The table lists 11 crystals of space group I-4m2 together with their density and formation energy, calculated with PET-MAD-S 1.6 in UPET.

```
crystal    density (g/cm³)  formation energy (eV/atom)
SnPb                  8.94                        0.13
GePb                  8.94                        0.34
ZnHg4Te5              7.35                       -0.28
In5As2P3              5.07                       -0.37
MgCd2SeS2             4.26                       -1.08
YSc2InN4              5.78                       -1.56
YAlGa2N4              6.02                       -0.75
SiPb                  7.97                        0.61
ZrTi2WGe4             7.77                       -0.23
TlAgTe2               8.00                       -0.06
Ga2InSb2N             6.02                        0.14
```

Averaged over the 3 crystals that contain lead, the density is 8.62 g/cm³, compared with 6.28 g/cm³ for the others. Crystals with a higher formation energy tend to have a higher density as well. The tendency does not hold for SiPb and SnPb. With a formation energy of 0.61 eV/atom, SiPb exceeds SnPb (0.13 eV/atom), but the density of SiPb, 7.97 g/cm³, is lower than that of SnPb, 8.94 g/cm³. Whether each of these crystals can be synthesized is not decided by such calculations, and some are known only as computed structures.